This table gives static permittivity, electronic permittivity and band gap for 7 crystals that contain fluorine. They were computed in Quantum ESPRESSO 7.5 at the PBE level.

```
crystal    structure  static relative permittivity  electronic relative permittivity  band gap (eV)
Ba2NF          P-3m1                            24                              5.71          1.582
MgSc2N2F2      F-43m                            11                              4.18          2.172
LiAgF2      P6_3/mmc                            16                              3.39          1.659
CsNaF2          R-3m                            12                              2.24          5.487
K2MgZnF6       Fm-3m                             8                              2.18          5.544
InF3       ReO3 type                             6                              2.14          3.590
KNaTiF6        F-43m                             7                              2.06          4.793
```

At 24, the static permittivity of Ba2NF is the highest in the table. The lowest is that of InF3, at 6. Where the electronic permittivity is higher, the static permittivity is mostly higher too. MgSc2N2F2 departs from this pattern relative to LiAgF2. Its electronic permittivity is higher, 4.18 against 3.39, while its static permittivity is lower, 11 against 16. PBE usually underestimates band gaps compared with measurement.